# Estimated Vickers hardness, bulk modulus and density of crystals that contain antimony: calculated values

Each row of the table is one of 10 crystals that contain antimony. The columns give estimated Vickers hardness, bulk modulus and density, calculated with SevenNet-l3i5 and the program SevenNet.

| crystal | estimated Vickers hardness (GPa) | bulk modulus (GPa) | density (g/cm³) |
|---|---|---|---|
| InSb (zinc blende) | 2 | 38 | 5.356 |
| Ga2In3Sb5 (C2) | 2 | 34 | 5.383 |
| In2SbAs (P-4m2) | 2 | 41 | 5.360 |
| Ga4In2Sb5P (Pm) | 3 | 37 | 5.277 |
| In5Sb2As2P (Imm2) | 3 | 43 | 5.256 |
| AlGa2Sb2As (P3m1) | 3 | 42 | 4.821 |
| Al4In4Sb3AsP4 (Cm) | 4 | 54 | 4.301 |
| AlGa4SbAs2P2 (Cm) | 5 | 64 | 4.509 |
| Al2GaInSbP3 (P1) | 5 | 62 | 3.858 |
| AlGa4SbP4 (Cm) | 5 | 67 | 4.088 |

A tendency appears when we sort by the estimated Vickers hardness. As the estimated Vickers hardness becomes higher, the bulk modulus mostly becomes higher. Ga4In2Sb5P and In2SbAs run against this tendency. Although Ga4In2Sb5P has the higher estimated Vickers hardness (3 GPa, compared with 2 GPa for In2SbAs), its bulk modulus of 37 GPa is lower than the 41 GPa of In2SbAs.